Gap between filled and empty levels and distance to the site's neighbours across a set of selenium-doped crystals

Each row of the table is one of 18 selenium-doped crystals, and the columns give the gap between filled and empty levels and distance to the site's neighbours. These values were obtained by calculation with HSE06 in the unnamed plane-wave code.

| crystal | crystal structure | defect | gap between filled and empty levels (eV) | mean distance to neighbours (Å) |
|---|---|---|---|---|
| Ba2LaRuO6 | R-3 | Se-doped, cell of 30 atoms | 1.5 | 2.4722 |
| SrTiO3 | I4/mcm | Se-doped, cell of 40 atoms | 2.9 | 2.3410 |
| Cu2ZnSnS4 | I-4 | Se-doped, cell of 40 atoms | 1.6 | 2.4387 |
| CuBC4N4 | P-43m | Se-doped, cell of 40 atoms | 1.4 | 2.5690 |
| BeO | P4_2/mnm | Se-doped, cell of 32 atoms | 6.6 | 2.0246 |
| SiO2 | P3_221 | Se-doped, cell of 27 atoms | 5.5 | 2.2374 |
| CdSiP2 | I-42d | Se-doped, cell of 40 atoms | 1.9 | 2.6631 |
| CuScO2 | P6_3/mmc | Se-doped, cell of 32 atoms | 3.2 | 2.2669 |
| Ca2Ta2O7 | Fd-3m | Se-doped, cell of 44 atoms | 3.0 | 2.4279 |
| Ba2In2O5 | Ima2 | Se-doped, cell of 36 atoms | 2.0 | 2.5180 |
| Ba2SnO4 | I4/mmm | Se-doped, cell of 35 atoms | 3.6 | 2.4984 |
| CaMoO4 | I4_1/a | Se-doped, cell of 24 atoms | 3.2 | 2.2955 |
| SnS2 | Fd-3m | Se-doped, cell of 24 atoms | 1.7 | 2.5217 |
| SnS | Pnma | Se-doped, cell of 32 atoms | 1.5 | 2.4731 |
| In2O3 | R-3c | Se-doped, cell of 40 atoms | 0.0 | 2.1759 |
| HfNb3O6 | R-3 | Se-doped, cell of 40 atoms | 1.9 | 2.5382 |
| Ga4GeO8 | C2/m | Se-doped, cell of 39 atoms | 3.4 | 2.3878 |
| Al4C3 | R-3m | Se-doped, cell of 49 atoms | 0.7 | 1.8047 |

If you look for a link between distance to the site's neighbours and gap between filled and empty levels here, you will not find a clear one.